# Summary of computed defect formation energy and maximum shift of a host atom for point defects in crystals that contain zinc

Calculations with SevenNet-0+D3(BJ), carried out in SevenNet, gave the defect formation energy and maximum shift of a host atom of 10 point defects in crystals that contain zinc shown in the table.

```json
[
  {"crystal": "ZnSe", "crystal structure": "zinc blende", "defect": "Zn-on-Se antisite, cell of 32 atoms", "defect formation energy (eV)": 1.9, "max. shift of a host atom (Å)": 0.0},
  {"crystal": "MgZn4SeS4", "crystal structure": "R3m", "defect": "Se-on-S antisite (site 3 of 4), cell of 30 atoms", "defect formation energy (eV)": 0.4, "max. shift of a host atom (Å)": 0.1},
  {"crystal": "Zn2AlGa3O8", "crystal structure": "R-3m", "defect": "Zn vacancy, cell of 27 atoms", "defect formation energy (eV)": 6.4, "max. shift of a host atom (Å)": 0.1},
  {"crystal": "ZnSiO3", "crystal structure": "Imm2", "defect": "O vacancy (site 3 of 4), cell of 29 atoms", "defect formation energy (eV)": 6.6, "max. shift of a host atom (Å)": 0.1},
  {"crystal": "MgZn2CdS4", "crystal structure": "P3m1", "defect": "F interstitial, +1.5% biaxial strain in the (0001) plane, cell of 33 atoms", "defect formation energy (eV)": -2.5, "max. shift of a host atom (Å)": 0.2},
  {"crystal": "ZnCdSn2O6", "crystal structure": "R3", "defect": "O vacancy (4-fold site), cell of 39 atoms", "defect formation energy (eV)": 3.8, "max. shift of a host atom (Å)": 0.3},
  {"crystal": "SrZnSbF", "crystal structure": "P4/nmm", "defect": "Sr vacancy, cell of 31 atoms", "defect formation energy (eV)": 3.9, "max. shift of a host atom (Å)": 0.3},
  {"crystal": "ZnCdSe2", "crystal structure": "Pmc2_1", "defect": "Cd vacancy, cell of 31 atoms", "defect formation energy (eV)": 2.2, "max. shift of a host atom (Å)": 0.3},
  {"crystal": "Mg3ZnO4", "crystal structure": "Pm-3m", "defect": "O vacancy (next to 4 Mg and 2 Zn), cell of 31 atoms", "defect formation energy (eV)": 6.3, "max. shift of a host atom (Å)": 0.4},
  {"crystal": "MgZn4Se4S", "crystal structure": "R3m", "defect": "Se vacancy (site 3 of 4), cell of 29 atoms", "defect formation energy (eV)": 3.7, "max. shift of a host atom (Å)": 0.6}
]
```

With 0.6 Å, the Se vacancy in MgZn4Se4S showed the largest maximum shift of a host atom of all entries. At the other end, the maximum shift of a host atom of the Zn-on-Se antisite in ZnSe was 0.0 Å. The data gave no indication that the maximum shift of a host atom and the defect formation energy were related. All defects were neutral, and their energies refer to atoms exchanged with the pure elements.